# Table of maximum zone-centre phonon frequency without LO shift, Poisson's ratio and volume per atom for crystals of three elements

Calculated maximum zone-centre phonon frequency without LO shift, Poisson's ratio and volume per atom of 17 crystals of three elements. Method PET-MAD-S 1.6, program UPET.

| crystal | max. phonon at Γ, no LO shift (cm⁻¹) | Poisson's ratio | volume per atom (Å³) |
|---|---|---|---|
| ZnSnBi2 (R3m) | 177.8 | 0.2984 | 34.6 |
| In2SbP (R3m) | 296.6 | 0.3047 | 30.1 |
| LaAlHg2 (Heusler) | 147.7 | 0.4407 | 24.0 |
| Al3Ga4As7 (R3m) | 382.0 | 0.2470 | 22.9 |
| Ga7AsP6 (Cm) | 371.1 | 0.2380 | 20.6 |
| BaSr3F8 (Pm-3m) | 354.3 | 0.2857 | 17.1 |
| LiCdF3 (cubic perovskite) | 488.9 | 0.3696 | 16.3 |
| PdIrGe (P4/nmm) | 297.2 | 0.3773 | 15.7 |
| TiPdSi2 (P2_1/m) | 432.0 | 0.3816 | 14.9 |
| NbVSi2 (Pmmm) | 438.1 | 0.3116 | 14.4 |
| Si7Ge3C4 (R3m) | 816.2 | 0.2460 | 14.2 |
| CdGeN2 (R3m) | 847.4 | 0.3218 | 13.6 |
| Si3PbC4 (Cm) | 856.1 | 0.2126 | 12.2 |
| Sc2CN (P4/mmm) | 508.1 | 0.2120 | 12.0 |
| NbVN2 (P3m1) | 625.4 | 0.4202 | 11.8 |
| VSiC2 (R3m) | 772.2 | 0.2989 | 10.9 |
| Ti5SiN8 (R-3m) | 834.3 | 0.3051 | 10.5 |

LaAlHg2 tops the table in Poisson's ratio with 0.4407, and Sc2CN comes last with 0.2120. No clear link between maximum zone-centre phonon frequency without LO shift and Poisson's ratio appears here. The 4 crystals that contain carbon have a mean Poisson's ratio of 0.2424, the others 0.3309.